Heat capacity at 300 K and entropy at 298 K across crystals of space group Pnma, as calculated

The heat capacity at 300 K and entropy at 298 K shown for these 11 crystals of space group Pnma are calculated values, obtained with PET-OMAD-S in UPET 0.3.1.

\begin{tabular}{lrr}
\hline
crystal & isobaric heat capacity at 300 K (J/(K·mol of atoms)) & entropy at 298 K (J/(K·mol of atoms)) \\
\hline
TiSi & 21.3 & 21 \\
TiCoSi & 21.7 & 23 \\
CaF2 & 22.6 & 24 \\
ScPdSi & 23.1 & 28 \\
HfRuSi & 22.9 & 30 \\
HfPdSi & 23.1 & 30 \\
TiCu & 23.8 & 31 \\
LaSi & 23.9 & 35 \\
Sr2Si & 24.4 & 40 \\
LaGe & 25.0 & 43 \\
Sr2Ge & 24.8 & 44 \\
\hline
\end{tabular}

TiSi has the lowest heat capacity at 300 K in the set, 21.3 J/(K·mol of atoms), while that of LaGe is the highest, at 25.0 J/(K·mol of atoms). Where the heat capacity at 300 K is higher, the entropy at 298 K is usually higher too. ScPdSi and HfRuSi do not fit the pattern. The heat capacity at 300 K of ScPdSi, 23.1 J/(K·mol of atoms), is higher than that of HfRuSi, 22.9 J/(K·mol of atoms), but its entropy at 298 K is lower: 28 J/(K·mol of atoms) versus 30 J/(K·mol of atoms). The 3 crystals that contain titanium have a mean heat capacity at 300 K of 22.3 J/(K·mol of atoms), against 23.7 J/(K·mol of atoms) for the rest.